## Crystals of four elements compared by volume per atom and density

Using VASP and PBE+D3(BJ), I worked out the volume per atom and density of 11 crystals of four elements. The results are gathered in the table. The mean atomic mass in the table follows from the formula alone, not from any calculation.

```
crystal       structure  volume per atom (Å³)  density (g/cm³)  mean atomic mass (u)
TaWSe3S              Pm                  20.0              8.8                   106
GaBi5Te5Se4        P3m1                  29.8              7.7                   138
ReW2MoS8             Pm                  17.6              7.1                    76
BiAsPI             P3m1                  26.3              7.0                   110
Mo4TeSe5S2         P3m1                  19.6              6.9                    81
Bi2Sb2As3Br3         Cm                  28.2              6.6                   113
ReSnSeS3           P3m1                  20.3              6.5                    80
InSbTeSe2           R3m                  27.4              6.3                   104
Sr3Co2Cl2O5      I4/mmm                  14.8              5.0                    44
Sn4TeSeS6           R3m                  24.7              4.9                    73
InB7P2N6             Cm                  10.9              3.2                    21
```

GaBi5Te5Se4 has the largest volume per atom here (29.8 Å³), while InB7P2N6 sits at the other end with 10.9 Å³. Crystals with a higher mean atomic mass mostly turn out to have a larger volume per atom as well.

The rule does not hold for Mo4TeSe5S2 compared with Sn4TeSeS6. Its mean atomic mass is higher (81 u versus 73 u), but its volume per atom is smaller (19.6 Å³ versus 24.7 Å³). Averaging the volume per atom gives 28.1 Å³ for the 3 crystals that contain bismuth and 19.4 Å³ for all the others.